In the table I have put together the density and band gap of 12 crystals of space group C2/m. I calculated every value myself in CP2K 2026.2 at the LDA level.

\begin{tabular}{lrr}
\hline
crystal & density (g/cm³) & band gap (eV) \\
\hline
Ga2Te2Se & 6.1 & 0.000 \\
Sb2Te2Se & 6.6 & 0.000 \\
Pb5Te3Se2 & 8.7 & 0.251 \\
Na2ZnSnO4 & 5.6 & 1.780 \\
Co2CuBiO4 & 8.6 & 0.000 \\
V2Zn2O7 & 4.5 & 1.802 \\
Y2ScCu3O6 & 5.1 & 2.492 \\
Ni3Sn4 & 9.1 & 0.000 \\
Si4Ge & 3.1 & 0.492 \\
ScAlCu2O4 & 5.0 & 2.030 \\
GaInSbAs & 7.2 & 0.000 \\
BiS2 & 6.6 & 0.778 \\
\hline
\end{tabular}

The density ranges from 3.1 g/cm³ for Si4Ge to 9.1 g/cm³ for Ni3Sn4. When I compared the band gap with the density, a larger band gap was most of the time linked to a lower density. I noticed at least one case that does not fit. With 0.251 eV, the band gap of Pb5Te3Se2 is larger than the 0.000 eV of Ga2Te2Se, but the density of Pb5Te3Se2 is higher, at 8.7 g/cm³ against 6.1 g/cm³.

I should mention that LDA usually gives band gaps that are smaller than the measured values.